Crystals that contain tungsten: calculated density, formation energy and Fermi velocity

Calculations with PBEsol, run in SIESTA, gave the density, formation energy and Fermi velocity of 8 crystals that contain tungsten, which are listed in the table.

```
crystal  structure  density (g/cm³)  formation energy (eV/atom)  mean Fermi velocity (×10⁵ m/s)
WMo3          P2/m            12.63                      −0.003                             7.3
AlW           Cmmm            11.56                       0.000                             7.0
WMo      CsCl type            14.89                      −0.014                             6.4
WMoC           R3m            13.19                      −0.110                             5.8
WS3      ReO3 type             4.64                      −0.098                             5.6
CoNiW2        Pmmm            15.67                       0.017                             3.9
AlCo2W      P4/mmm            11.39                      −0.316                             3.8
NiW2        I4/mmm            16.66                       0.268                             2.1
```

The formation energy ranged from −0.316 eV/atom for AlCo2W to 0.268 eV/atom for NiW2, so these two crystals had the lowest and the highest formation energy in the set. Crystals with a higher formation energy mostly had a higher density as well. The tendency did not hold for AlW and WMo. Although the formation energy of AlW was higher (0.000 eV/atom, compared with −0.014 eV/atom), its density came out lower (11.56 g/cm³, compared with 14.89 g/cm³).